For 8 point defects in crystals that contain zirconium we now have outward shift of the neighbours and density of states near the Fermi level, calculated at the PBE level in the unnamed code. They are all in the table.

```
crystal,crystal structure,defect,mean outward shift of neighbours (Å),DOS within 0.4 eV of the Fermi level (states/eV per atom)
LiZrNbCu,Pmm2,"Zr-on-Li antisite (next to 2 Cu, 2 Li, 6 Nb and 1 Zr), cell of 32 atoms",0.099,0.87
LiZr4CuS8,F-43m,"Cu-on-S antisite (next to 1 Li and 3 Zr), cell of 28 atoms",0.537,0.43
ZrHfCrN3,P3m1,"N vacancy (next to 3 Cr and 3 Hf), cell of 35 atoms",0.027,0.32
ZrTi2C3,P-3m1,"Zr vacancy, cell of 23 atoms",0.066,0.30
ZrHf6TiC2N6,Pm,"C-on-N antisite (site 1 of 6), cell of 32 atoms",-0.016,0.30
ZrHf2CN2,P3m1,"Hf-on-Zr antisite, cell of 24 atoms",-0.019,0.29
ZrHfBe10,P6/mmm,"Hf-on-Be antisite (site 2 of 3), cell of 36 atoms",0.199,0.28
Zr2CN,P4/mmm,"Zr vacancy (next to 5 C and 1 N), cell of 47 atoms",0.086,0.27
```

The Zr-on-Li antisite in LiZrNbCu comes out with the highest density of states near the Fermi level, 0.87 states/eV per atom. The lowest density of states near the Fermi level belongs to the Zr vacancy in Zr2CN, at 0.27 states/eV per atom. In this table, density of states near the Fermi level and outward shift of the neighbours don't show any clear relation.